We calculated the density of states near the Fermi level, change in volume per atom and distance to the site's neighbours of 15 point defects in crystals that contain nickel. The method was LAK, and the program was VASP.

```
crystal    crystal structure                                         defect  DOS within 0.4 eV of the Fermi level (states/eV per atom)  change in volume (%)  mean distance to neighbours (Å)
Co3NiSi8               Pm-3m                                       12.5% As                                                      0.242                 2.686                           2.3604
CoNiSi4                 Pmmn                     Pt-doped, cell of 24 atoms                                                      0.149                 2.982                           2.4619
Ni3Sn2Sb2               C2/m  25% Si, −1% biaxial strain in the (001) plane                                                      0.357                -2.859                           2.4661
CoNi3Si8                Pmmm                     Zn-doped, cell of 24 atoms                                                      0.276                 3.860                           2.4685
NiSi                   P2_13                                         25% Ge                                                      0.362                 4.072                           2.4691
NiPt4Si5                P3m1                                         20% Al                                                      0.340                 0.362                           2.5208
FeNiAs4                 R-3m                     Ru-doped, cell of 24 atoms                                                      0.508                 1.478                           2.5775
Al6NiRu                P-6m2                     Mn-doped, cell of 32 atoms                                                      0.283                -0.869                           2.5919
Ta2Ni                 I4/mcm                                         25% Co                                                      0.820                -0.131                           2.6071
NiPdSiGe                Pmm2                                         25% Cu                                                      0.352                 1.247                           2.6946
NiSi2               fluorite                                         25% Bi                                                      0.410                26.000                           2.6987
TiAl3NiPt               Amm2                                         25% Mg                                                      0.484                 0.262                           2.7586
FeNiPdPt                Pmmm                                         25% Ge                                                      0.683                 1.853                           2.7655
AlNiCuAg               F-43m                     Pb-doped, cell of 32 atoms                                                      0.408                 3.284                           2.7816
Ni3W2Si             P6_3/mmc                                         25% Nb                                                      0.952                 2.370                           2.8266
```

The density of states near the Fermi level and the distance to the site's neighbours tend to rise together. A higher density of states near the Fermi level usually comes with a larger distance to the site's neighbours. Among the departures from this tendency is Ta2Ni with 25% Co. Its density of states near the Fermi level of 0.820 states/eV per atom exceeds the 0.408 states/eV per atom of Pb-doped AlNiCuAg, whereas its distance to the site's neighbours (2.6071 Å) is smaller than the 2.7816 Å found for Pb-doped AlNiCuAg. The distance to the site's neighbours is largest for Ni3W2Si with 25% Nb (2.8266 Å) and smallest for Co3NiSi8 with 12.5% As (2.3604 Å). Of the crystals here, 3 contain cobalt. For them the mean distance to the site's neighbours is 2.4303 Å, against 2.6465 Å for the others.